**Crystals of space group C2/m that contain oxygen: density and volume per atom**

The table covers 13 crystals of space group C2/m that contain oxygen. Each row gives density and volume per atom as calculated with SevenNet-0, using SevenNet.

\begin{tabular}{lrr}
\hline
crystal & density (g/cm³) & volume per atom (Å³) \\
\hline
TiV2CrO8 & 3.67 & 12.4 \\
WPb2O5 & 7.43 & 19.0 \\
Ba2CuP2O8 & 4.05 & 16.7 \\
GeSnO4 & 3.34 & 21.1 \\
HfO2 & 7.92 & 14.7 \\
ScInCu2O4 & 5.32 & 13.7 \\
YInO3 & 5.72 & 14.6 \\
Zn4SiSnO8 & 5.70 & 11.2 \\
La2GaAg3O6 & 6.19 & 17.1 \\
NbCuO3 & 4.34 & 15.6 \\
Na3Ti2CoO6 & 4.09 & 10.8 \\
NaSc2AgO4 & 4.75 & 12.5 \\
SiO2 & 3.90 & 8.5 \\
\hline
\end{tabular}

Of all the crystals here, GeSnO4 comes out with the largest volume per atom (21.1 Å³), while SiO2 has the smallest (8.5 Å³). Here the volume per atom and the density seem unrelated, at least in any way the table makes clear.

I use density equals mean atomic mass over volume per atom, with the mass in u, the volume in Å³ and a factor of 1.6605 to reach g/cm³. Compare Ba2CuP2O8 and Na3Ti2CoO6. Their density is nearly equal, 4.05 g/cm³ against 4.09 g/cm³, yet the volume per atom is 16.7 Å³ for the one and 10.8 Å³ for the other.